Computed effective electron mass, mean nearest-neighbour distance, effective hole mass and band gap for a set of crystals that contain selenium

The table lists the effective electron mass, mean nearest-neighbour distance, effective hole mass and band gap of 11 crystals that contain selenium, calculated with r2SCAN+D3(BJ) in the unnamed code.

| crystal | structure | electron mass (mₑ) | mean nearest-neighbour distance (Å) | hole mass (mₑ) | band gap (eV) |
|---|---|---|---|---|---|
| Ga4Te3Se | P-6m2 | 0.2 | 2.521 | 0.19 | 0.4 |
| ZnCd3Te2Se2 | Cmm2 | 0.1 | 2.590 | 0.23 | 1.0 |
| Ga3In3TeSe5 | Cm | 0.1 | 2.522 | 0.26 | 1.0 |
| In4TeSeS2 | Cm | 0.2 | 2.582 | 0.31 | 1.0 |
| Zr2Se3S | P2_1 | 0.6 | 2.657 | 0.43 | 0.7 |
| Mg2ZnCdSe4 | Pm | 0.2 | 2.512 | 0.46 | 2.2 |
| ZrTiSe2S4 | Pm | 1.0 | 2.352 | 0.50 | 0.6 |
| BiSb3Te2Se4 | Cm | 0.4 | 2.885 | 0.60 | 0.5 |
| Al2Se5 | C2/m | 0.3 | 2.411 | 0.81 | 1.6 |
| Na7LiSe4 | P-43m | 0.3 | 2.848 | 0.86 | 2.9 |
| H4SeC7 | Pbca | 2.5 | 1.228 | 1.56 | 2.7 |

The largest effective hole mass in the table belongs to H4SeC7 (1.56 mₑ), the smallest to Ga4Te3Se (0.19 mₑ). As a rule, a larger effective electron mass goes with a larger effective hole mass, though not in every case. The tendency fails for ZrTiSe2S4 and Na7LiSe4. Although ZrTiSe2S4 has the larger effective electron mass (1.0 mₑ against 0.3 mₑ), its effective hole mass is smaller (0.50 mₑ against 0.86 mₑ). Zr2Se3S and Al2Se5 also break the trend. Zr2Se3S has the larger effective electron mass, 0.6 mₑ against 0.3 mₑ, yet its effective hole mass is smaller than that of Al2Se5, 0.43 mₑ against 0.81 mₑ. The mean effective hole mass is 0.32 mₑ among the 5 crystals that contain tellurium and 0.77 mₑ among the rest.